Results for point defects in crystals that contain phosphorus: maximum gap near the Fermi level and maximum shift of a host atom

This table lists the maximum gap near the Fermi level and maximum shift of a host atom of 15 point defects in crystals that contain phosphorus. All values were calculated with r2SCAN in the unnamed code.

```
crystal,crystal structure,defect,max. gap near the Fermi level (eV),max. shift of a host atom (Å)
GaInAsP,Pmm2,"Ga-on-As antisite (next to 4 Ga), cell of 24 atoms",0.4,0.043
Al4AsP3,Amm2,"Cu interstitial, cell of 33 atoms",1.6,0.060
AlInAsP,P3m1,"Al vacancy, cell of 35 atoms",1.3,0.537
GaInP2,P3m1,"In-on-P antisite (next to 3 Ga and 1 In), cell of 36 atoms",0.5,0.203
Al3As2P,Imm2,"P interstitial, cell of 55 atoms",0.6,0.684
SrCaCd4P4,C2/m,"Cd vacancy (site 1 of 2), cell of 29 atoms",1.3,0.254
NaSrIn3P4,P-43m,"In-on-Sr antisite, cell of 36 atoms",0.5,0.266
TiPBr,–,"P-on-Ti antisite, sheet, cell of 36 atoms",0.9,0.130
Ga2In6As7P,Pm,"Li interstitial, cell of 33 atoms",0.3,0.085
Al3B2AsP4,R3m,"B-on-Al antisite (site 3 of 3), cell of 40 atoms",0.5,0.274
InP,zinc blende,"Cu interstitial, cell of 33 atoms",0.9,0.067
Ga4P3N,P-4m2,"P-on-N antisite, cell of 32 atoms",1.0,0.264
Al5Ga2InAs2P6,P1,"Cu interstitial, cell of 33 atoms",0.9,0.116
Al2GaIn2P5,R3m,"In-on-Al antisite (site 1 of 2), cell of 30 atoms",1.5,0.157
AlGa5As3P3,Pm,"As interstitial, cell of 25 atoms",0.6,1.091
```

Of all crystals here, the As interstitial in AlGa5As3P3 has the largest maximum shift of a host atom: 1.091 Å. The Ga-on-As antisite in GaInAsP has the smallest maximum shift of a host atom: 0.043 Å. In this table, the maximum shift of a host atom and the maximum gap near the Fermi level show no clear relation.